Using the unnamed code at the r2SCAN level, we computed the volume per atom and density of 11 crystals that contain germanium. The table collects these results. No calculation is behind the mean atomic mass. The formula of each crystal determines it.

| crystal | structure | volume per atom (Å³) | mean atomic mass (u) | density (g/cm³) |
|---|---|---|---|---|
| TiTa2NbGe4 | I-4m2 | 17.76 | 99 | 9.3 |
| Pd4SiGe3 | P2_1/m | 15.80 | 84 | 8.8 |
| HfTiSiGe | Pmma | 16.78 | 82 | 8.1 |
| GeBiSbS4 | I-4m2 | 23.97 | 76 | 5.3 |
| Si3Ge4Sn | Cm | 23.06 | 62 | 4.4 |
| LiCo2Ge | Heusler | 10.63 | 49 | 7.7 |
| SiGe2SnN4 | I-4 | 13.98 | 44 | 5.2 |
| Si5GeSnC | Cm | 19.10 | 43 | 3.7 |
| SiGeSnN4 | Pm | 12.90 | 39 | 5.1 |
| Ge2SiN4 | P2_1/m | 11.66 | 33 | 4.7 |
| Si10GeC | Cm | 18.60 | 30 | 2.7 |

Of the crystals in the table, TiTa2NbGe4 has the highest density, 9.3 g/cm³, and Si10GeC has the lowest, 2.7 g/cm³. Compare the density with the mean atomic mass: where one is higher, the other is usually higher too. The tendency does not hold for SiGe2SnN4 and Si3Ge4Sn. The density of SiGe2SnN4 is higher, 5.2 g/cm³ against 4.4 g/cm³, but its mean atomic mass, 44 u, is lower than that of Si3Ge4Sn, 62 u. Why is Si3Ge4Sn less dense than SiGe2SnN4 when its atoms are heavier? Density is the mean atomic mass divided by the volume per atom, and the volume per atom of Si3Ge4Sn, 23.06 Å³, is well above the 13.98 Å³ of SiGe2SnN4. That is the full explanation. Compare GeBiSbS4 and SiGe2SnN4. The density hardly differs (5.3 g/cm³ against 5.2 g/cm³), while the mean atomic mass differs clearly (76 u against 44 u). If we take only the 8 crystals that contain silicon, we find a mean density of 5.3 g/cm³, compared with 7.4 g/cm³ for all others.